The values in the following table, the densities of states near the Fermi level of 18 crystals that contain nickel, were obtained from LAK calculations in VASP. The geometries were taken from an earlier relaxation with r2SCAN, a method different from the one used here. The column with the mean atomic mass comes from the formula of each crystal, not from the calculations.

```
crystal,structure,mean atomic mass (u),DOS within 0.2 eV of the Fermi level (states/eV per atom)
AlNi4,I4/m,52.4,1.39
NiRu3,Pmm2,90.5,0.97
TiAlNi4,F-43m,51.6,0.72
CoNiS3,R-3,42.8,0.70
ScNi2,cubic Laves,54.1,0.69
LuNi2,cubic Laves,97.5,0.61
Ni2AgSn,F-43m,86.0,0.58
NiHg2,P4/mmm,153.3,0.54
Ni3Ag3Sn2,P4mm,92.1,0.53
Ni2CuSn,F-43m,74.9,0.53
Mn4Ga5Ni,P4/mmm,62.7,0.53
Ni2Cu3AgSn2,Pmm2,81.7,0.41
Al9Ni,P-6m2,30.2,0.36
HfNb2NiSi4,Pm,66.9,0.33
Zn4Ni3Cu,I4/mmm,62.6,0.32
Al3Ni2Ag,P2/m,51.0,0.30
Al4NiCuPt2,Cmmm,77.5,0.28
Ni2PtIrSi4,Pm,77.1,0.26
```

Among these crystals, Ni2PtIrSi4 has the lowest density of states near the Fermi level, 0.26 states/eV per atom, and AlNi4 the highest, 1.39 states/eV per atom. In this table, the mean atomic mass and the density of states near the Fermi level show no clear relation to each other. Although the mean atomic mass of AlNi4 (52.4 u) is close to that of TiAlNi4 (51.6 u), their densities of states near the Fermi level differ clearly: 1.39 states/eV per atom against 0.72 states/eV per atom.